Mean nearest-neighbour distance and density for a set of crystals of space group P-42m

Calculations with PET-OMAD-S in UPET were carried out for 19 crystals of space group P-42m, and the resulting mean nearest-neighbour distance and density are collected in the table.

| crystal | mean nearest-neighbour distance (Å) | density (g/cm³) |
|---|---|---|
| Ca4SiI2Br2 | 2.97 | 2.95 |
| YScGaAu | 2.96 | 8.12 |
| Li2HgI4 | 2.75 | 4.87 |
| CaAl2Te4 | 2.69 | 4.01 |
| Ga3InTl4Se8 | 2.66 | 7.13 |
| Cu2HgI4 | 2.62 | 6.15 |
| In5CuSe8 | 2.53 | 5.54 |
| MgZn5As4 | 2.53 | 5.28 |
| AlGa2InAs4 | 2.49 | 5.00 |
| Ga4SbAs2P | 2.44 | 5.16 |
| LiVCu2S4 | 2.24 | 3.13 |
| KNaCu2Mo2N4 | 2.16 | 4.69 |
| Si5GeC2 | 2.06 | 3.33 |
| HfSn3O8 | 2.03 | 8.13 |
| Sc2Ga5InN8 | 1.99 | 5.50 |
| ZrHf2TiO8 | 1.98 | 8.14 |
| Al2GaSbN4 | 1.98 | 4.97 |
| AlGa6InN8 | 1.95 | 5.95 |
| ScAlGa2N4 | 1.94 | 4.69 |

The highest density in the table is found for ZrHf2TiO8 (8.14 g/cm³), and the lowest density for Ca4SiI2Br2 (2.95 g/cm³). Within this table, mean nearest-neighbour distance cannot be predicted from density in any evident way.

It cannot be concluded from such calculations that every one of these crystals can be synthesised. Some are known only as hypothetical structures.